**Crystals that contain oxygen: band gap and volume per atom**

Using PBE+D3 in CP2K, the band gap and volume per atom were calculated for 19 crystals that contain oxygen, and these values make up the table below. It should be said that the mean atomic mass does not come from the calculations but simply from the formula of each crystal.

\begin{tabular}{lrrrr}
\hline
crystal & structure & mean atomic mass (u) & band gap (eV) & volume per atom (Å³) \\
\hline
MgCdO2 & P4/mmm & 42 & 0.3 & 12.0 \\
MgZn2O3 & P3m1 & 34 & 1.1 & 12.3 \\
MgCd3O4 & Pm-3m & 53 & 0.0 & 12.8 \\
ZnO & P6\_3mc & 41 & 0.6 & 12.3 \\
Ba2CuHgO4 & P4/mmm & 75 & 0.0 & 19.0 \\
SO2 & Pmc2\_1 & 21 & 4.1 & 15.0 \\
Ag2CO3 & P2\_1/m & 46 & 0.5 & 13.0 \\
In2O3 & R3m & 56 & 0.4 & 14.0 \\
Sr6GeSnO2 & P4/mmm & 75 & 0.0 & 26.7 \\
ZnCdC2O6 & R-3 & 30 & 3.1 & 10.7 \\
Sr2MgCu2Bi2O8 & I4/mmm & 58 & 0.0 & 14.2 \\
NaAgO & P4/mmm & 49 & 0.0 & 14.8 \\
Li4Te6CO & P-62m & 68 & 0.0 & 23.0 \\
LiInO & P4/mmm & 46 & 0.0 & 13.5 \\
MgCO3 & R-3c & 17 & 4.9 & 9.7 \\
HgO & Pnma & 108 & 1.1 & 17.6 \\
SiCO4 & P2\_1 & 17 & 5.9 & 10.0 \\
SiO2 & R32 & 20 & 5.6 & 16.0 \\
Ca2SnO4 & Pbam & 38 & 2.6 & 13.4 \\
\hline
\end{tabular}

Crystals with a larger band gap tend to have a lower mean atomic mass, although this is a general tendency and not a strict rule. An example that breaks the trend is HgO, whose band gap of 1.1 eV is larger than the 0.0 eV of LiInO, but whose mean atomic mass of 108 u is higher than the 46 u of LiInO.